LDA calculations in GPAW gave the band gaps listed here for 7 crystals of space group Imm2. All crystal structures had been relaxed with another method, PBEsol, before these runs. Mean atomic masses come from the formulas, not from the calculations.

| crystal | band gap (eV) | mean atomic mass (u) |
|---|---|---|
| AlGa2Sb3 | 0.339 | 89 |
| Al2GaSb3 | 0.760 | 81 |
| AlGa2As3 | 0.795 | 65 |
| Zr3HfTiN5 | 0.000 | 57 |
| AlGa2P3 | 1.476 | 43 |
| BaZrAl2O6 | 3.220 | 38 |
| NaNO2 | 2.313 | 17 |

Of all entries, BaZrAl2O6 has the largest band gap (3.220 eV) and Zr3HfTiN5 the smallest band gap (0.000 eV). On the whole, the band gap is smaller where the mean atomic mass is higher. One exception is Al2GaSb3 compared with Zr3HfTiN5: a higher mean atomic mass (81 u against 57 u), but a larger band gap (0.760 eV against 0.000 eV). The band gap averages 0.843 eV among the 4 crystals that contain gallium and 1.844 eV among the rest. With one element replaced by the next in its group, the band gap goes down each time: AlGa2P3 1.476 eV, AlGa2As3 0.795 eV, AlGa2Sb3 0.339 eV.

With LDA, band gaps typically come out smaller than in measurements.